## Point defects in crystals that contain aluminium: substitution energy and change in volume per atom

For 12 point defects in crystals that contain aluminium, the substitution energy and change in volume per atom were computed at the PET-OMAD-S level in UPET 0.3.1 and are listed here.

| crystal | crystal structure | defect | substitution energy (eV) | change in volume (%) |
|---|---|---|---|---|
| Al2In | CdI2 type | Ge-doped, cell of 27 atoms | 0.11 | 0.6 |
| AlGaIn2Sb4 | P3m1 | Pb-doped, −2.4% biaxial strain in the (0001) plane, cell of 32 atoms | 0.77 | 0.5 |
| AlInSbP | R3m | S-doped, cell of 28 atoms | -1.51 | -2.2 |
| Ti2Al2NiCu2Ir | P-4m2 | Cd-doped, cell of 32 atoms | 1.17 | 2.1 |
| Al2Cu | I4/mcm | Zn-doped, cell of 24 atoms | 0.30 | -0.3 |
| Ta2NbAl9 | Fmmm | W-doped, cell of 36 atoms | 0.70 | -0.7 |
| AlNi | R-3m | Ge-doped, cell of 32 atoms | 0.34 | 0.0 |
| Al | fcc | Sn-doped, cell of 27 atoms | 0.69 | 2.4 |
| Cr2AlC | P6_3/mmc | Sn-doped, cell of 32 atoms | 0.87 | 1.6 |
| Ta3Al5 | P4/mmm | In-doped, cell of 32 atoms | 0.87 | 1.2 |
| Al8CuPt3 | Cmmm | Pb-doped, cell of 24 atoms | 1.85 | 3.0 |
| TiNbAl2Ru4 | R-3m | Ta-doped, cell of 32 atoms | -0.27 | 0.0 |

At the top of the range for change in volume per atom was Pb-doped Al8CuPt3 with 3.0 %. At the bottom was S-doped AlInSbP with -2.2 %. In most cases, the crystals with the higher substitution energy also showed the larger change in volume per atom. An exception to this was found in W-doped Ta2NbAl9 compared with Ge-doped Al2In: 0.70 eV against 0.11 eV for the substitution energy, which is higher for W-doped Ta2NbAl9, but -0.7 % against 0.6 % for the change in volume per atom, which is smaller for W-doped Ta2NbAl9. W-doped Ta2NbAl9 and Sn-doped Al were close in substitution energy, at 0.70 eV and 0.69 eV, yet far apart in change in volume per atom, at -0.7 % and 2.4 %. The 3 crystals that contain indium had a mean change in volume per atom of -0.4 %, the others one of 1.0 %.

The energies listed are for neutral defects, taking the pure elements as the source and sink of atoms.